### Mean nearest-neighbour distance, lattice parameter c and static permittivity in crystals of the NiAs type, calculated values

The table lists mean nearest-neighbour distance, lattice parameter c and static permittivity for 6 crystals of the NiAs type. All values were calculated with PBE in Quantum ESPRESSO.

```
crystal  mean nearest-neighbour distance (Å)  c (Å)  static relative permittivity
NaCl                                  2.8808  7.093                           7.3
LiCl                                  2.5731  6.070                          13.3
LiBr                                  2.7523  6.457                          14.2
LiI                                   3.0040  6.981                          15.2
MgTe                                  2.9878  6.872                          21.1
GaN                                   2.1528  5.097                          67.8
```

The lattice parameter c follows the mean nearest-neighbour distance in most cases. A larger mean nearest-neighbour distance tends to mean a larger lattice parameter c. LiI goes against this: its mean nearest-neighbour distance is larger than that of NaCl (3.0040 Å against 2.8808 Å), yet its lattice parameter c is smaller (6.981 Å against 7.093 Å).